Crystals that contain nickel, density of states near the Fermi level and maximum atomic spin moment from calculation

Table contents: density of states near the Fermi level and maximum atomic spin moment of 6 crystals that contain nickel, from LDA calculations performed with SIESTA 5.4.2. Unlike the other columns, the mean atomic mass follows from the chemical formula rather than from calculation.

| crystal | mean atomic mass (u) | DOS within 0.2 eV of the Fermi level (states/eV per atom) | max. spin moment of an atom (μB) |
|---|---|---|---|
| Mn2Fe4CoNi (R3m) | 56 | 1.53 | 2.27 |
| Mn2Ni (P4/nmm) | 56 | 1.49 | 0.00 |
| FeCoNi (Imm2) | 58 | 1.42 | 2.31 |
| CaNi5 (P6/mmm) | 56 | 1.35 | 0.00 |
| Fe2Ni3Au3 (Pmmm) | 110 | 1.29 | 2.84 |
| CoNiPt2Si2 (R-3m) | 94 | 0.78 | 1.49 |

For the subset of 3 crystals that contain iron, the mean maximum atomic spin moment is 2.47 μB. For the remaining crystals it is 0.50 μB. The data show a general trend of maximum atomic spin moment rising with mean atomic mass. CoNiPt2Si2 deviates from this trend: its mean atomic mass (94 u) exceeds that of Mn2Fe4CoNi (56 u), yet its maximum atomic spin moment (1.49 μB) is smaller than that of Mn2Fe4CoNi (2.27 μB).